Calculations with RPBE, carried out in GPAW, give the electron affinity, ionisation energy and band gap of the 10 films that contain arsenic listed below. The crystal structures had been relaxed beforehand with PBE.

\begin{tabular}{lrrrrr}
\hline
crystal & crystal structure & film & electron affinity (eV) & ionisation energy (eV) & band gap (eV) \\
\hline
AlAs(110) & zinc blende & 4.1 Å & 3.389 & 5.415 & 2.03 \\
Al2Ga2AsP3(010) & Cm & 3.9 Å & 3.632 & 5.744 & 2.11 \\
Cd2AsCl(11-20) & P3m1 & 6.7 Å & 4.006 & 5.116 & 1.11 \\
Ga3AsP2(010) & Imm2 & 17.8 Å & 4.007 & 5.062 & 1.06 \\
InAs(10-10) & wurtzite & 15.1 Å & 4.205 & 4.675 & 0.47 \\
Ga2AsN(11-20) & P3m1 & 7.3 Å & 4.295 & 4.901 & 0.61 \\
Ge15As2N18(0001) & – & 8 Å, As at the surface & 4.318 & 5.207 & 0.89 \\
AlIn2AsP2(11-20) & P3m1 & 6.2 Å & 4.380 & 5.105 & 0.73 \\
Al3AsP2(100) & Pmn2\_1 & 9.9 Å & 4.520 & 5.527 & 1.01 \\
Al5GaAs4P2(010) & Cm & 6.0 Å & 4.757 & 5.123 & 0.37 \\
\hline
\end{tabular}

Of all the entries, Al2Ga2AsP3(010) reaches the largest band gap and Al5GaAs4P2(010) the smallest band gap, at 2.11 eV and 0.37 eV respectively. Where the electron affinity is larger, the band gap is mostly smaller. Al3AsP2(100) and InAs(10-10) run against this tendency: the electron affinity of Al3AsP2(100) is larger (4.520 eV against 4.205 eV), yet its band gap is larger (1.01 eV against 0.47 eV).